Calculations with PBE, carried out in Quantum ESPRESSO, give the minimum direct gap, static permittivity and electronic permittivity of the 6 crystals that contain oxygen listed below.

```
crystal   structure  minimum direct gap (eV)  static relative permittivity  electronic relative permittivity
YAgO2      P6_3/mmc                    2.709                            11                             4.929
K2CO3          C2/c                    3.766                             8                             2.315
YBi2ClO4     P4/mmm                    1.668                            30                             5.489
LaCuSeO      P4/nmm                    1.495                            23                             8.140
TiSi2O6          C2                    4.233                             6                             2.835
ZrO2       I4_1/amd                    4.121                            17                             4.431
```

With 4.233 eV, TiSi2O6 shows the largest minimum direct gap of the set, whereas LaCuSeO, at 1.495 eV, shows the smallest minimum direct gap. On the whole, a larger minimum direct gap goes with a lower electronic permittivity in this table. An exception to the tendency is found in TiSi2O6 and K2CO3, where the minimum direct gap is larger for TiSi2O6 (4.233 eV versus 3.766 eV) while the electronic permittivity of TiSi2O6 is higher (2.835 versus 2.315).